Calculated Poisson's ratio, Debye temperature and elastic constant C11 of crystals that contain aluminium

Here we compare 16 crystals that contain aluminium. For each, the table gives the Poisson's ratio, Debye temperature and elastic constant C11. These were calculated with PET-OMat-S, using UPET.

```json
[
  {"crystal": "ZrAl2", "structure": "cubic Laves", "Poisson's ratio": 0.195, "elastic Debye temperature (K)": 543.5, "C11 (GPa)": 231.18},
  {"crystal": "MnAl2", "structure": "P4/mmm", "Poisson's ratio": 0.210, "elastic Debye temperature (K)": 556.9, "C11 (GPa)": 229.59},
  {"crystal": "Sc4AlN5", "structure": "R-3m", "Poisson's ratio": 0.216, "elastic Debye temperature (K)": 853.4, "C11 (GPa)": 397.55},
  {"crystal": "AlGa6Sb4As3", "structure": "R3m", "Poisson's ratio": 0.247, "elastic Debye temperature (K)": 269.2, "C11 (GPa)": 93.93},
  {"crystal": "Al2Ga3InP6", "structure": "P-4m2", "Poisson's ratio": 0.249, "elastic Debye temperature (K)": 419.1, "C11 (GPa)": 142.13},
  {"crystal": "Al5Sb4P", "structure": "R3m", "Poisson's ratio": 0.266, "elastic Debye temperature (K)": 300.7, "C11 (GPa)": 95.62},
  {"crystal": "AlInAs2", "structure": "R3m", "Poisson's ratio": 0.268, "elastic Debye temperature (K)": 288.2, "C11 (GPa)": 102.38},
  {"crystal": "ScAl5N6", "structure": "P-4m2", "Poisson's ratio": 0.273, "elastic Debye temperature (K)": 802.1, "C11 (GPa)": 352.40},
  {"crystal": "Al2In5Sb2P5", "structure": "R3m", "Poisson's ratio": 0.280, "elastic Debye temperature (K)": 275.4, "C11 (GPa)": 94.05},
  {"crystal": "Ti2AlW", "structure": "P4/mmm", "Poisson's ratio": 0.283, "elastic Debye temperature (K)": 393.3, "C11 (GPa)": 219.52},
  {"crystal": "AlTlAsP", "structure": "P3m1", "Poisson's ratio": 0.290, "elastic Debye temperature (K)": 251.5, "C11 (GPa)": 90.99},
  {"crystal": "AlIn4Sb2P3", "structure": "R3m", "Poisson's ratio": 0.290, "elastic Debye temperature (K)": 242.6, "C11 (GPa)": 80.21},
  {"crystal": "Ti3AlRu2", "structure": "P4/mmm", "Poisson's ratio": 0.313, "elastic Debye temperature (K)": 430.7, "C11 (GPa)": 258.23},
  {"crystal": "La2AlGaNi8", "structure": "P-6m2", "Poisson's ratio": 0.314, "elastic Debye temperature (K)": 352.6, "C11 (GPa)": 182.79},
  {"crystal": "Al2CoCu2", "structure": "R3m", "Poisson's ratio": 0.322, "elastic Debye temperature (K)": 399.8, "C11 (GPa)": 173.90},
  {"crystal": "AlMo3", "structure": "Fm-3m", "Poisson's ratio": 0.382, "elastic Debye temperature (K)": 343.5, "C11 (GPa)": 249.67}
]
```

The elastic constant C11 and the Debye temperature tend to go together. A higher elastic constant C11 mostly comes with a higher Debye temperature. AlMo3 and Al2Ga3InP6 do not fit the tendency. AlMo3 has a higher elastic constant C11 (249.67 GPa, against 142.13 GPa for Al2Ga3InP6). Its Debye temperature is lower all the same (343.5 K, against 419.1 K).

We see the same break with Ti3AlRu2 and MnAl2. For Ti3AlRu2, the elastic constant C11 is 258.23 GPa. For MnAl2, it is 229.59 GPa. So Ti3AlRu2 has the higher elastic constant C11 of the two. Still, its Debye temperature is lower: 430.7 K for Ti3AlRu2 and 556.9 K for MnAl2. The mean elastic constant C11 is 90.95 GPa for the 4 crystals that contain antimony. It is 219.19 GPa for the others. The highest elastic constant C11 in the table is that of Sc4AlN5. The lowest is that of AlIn4Sb2P3.